This table holds the net spin moment per atom, degree of spin polarisation near the Fermi level and density of states near the Fermi level of 9 crystals that contain rhodium. All values were computed in SIESTA at the vdW-DF-cx level. Structural relaxation was done first, with PBEsol, and the calculations here were run on the resulting structures.

| crystal | structure | net moment per atom (μB) | degree of spin polarisation (%) | DOS within 0.2 eV of the Fermi level (states/eV per atom) |
|---|---|---|---|---|
| CoRh | CsCl type | 1.5 | 52 | 1.74 |
| Co2RhRu | P3m1 | 0.7 | 5 | 1.07 |
| CoRh | R-3m | 1.0 | 11 | 1.60 |
| Sr2RhO4 | I4/mmm | 0.1 | 11 | 0.60 |
| CoRh | WC type | 1.1 | 5 | 1.36 |
| Co2NiRh | P3m1 | 1.1 | 29 | 1.18 |
| Co3Rh | R-3m | 1.3 | 30 | 1.39 |
| CoRh | C2/m | 0.8 | 3 | 1.67 |
| Co2RhMo | P3m1 | 0.6 | 19 | 1.14 |

Crystals with a higher density of states near the Fermi level mostly have a larger net spin moment per atom as well, though not in every case. CoRh (C2/m) and CoRh (WC type) go the other way. Although the density of states near the Fermi level of CoRh (C2/m) is higher (1.67 states/eV per atom versus 1.36 states/eV per atom), its net spin moment per atom of 0.8 μB is smaller than the 1.1 μB found for CoRh (WC type). The largest net spin moment per atom in the set belongs to CoRh (CsCl type) at 1.5 μB, the smallest to Sr2RhO4 at 0.1 μB.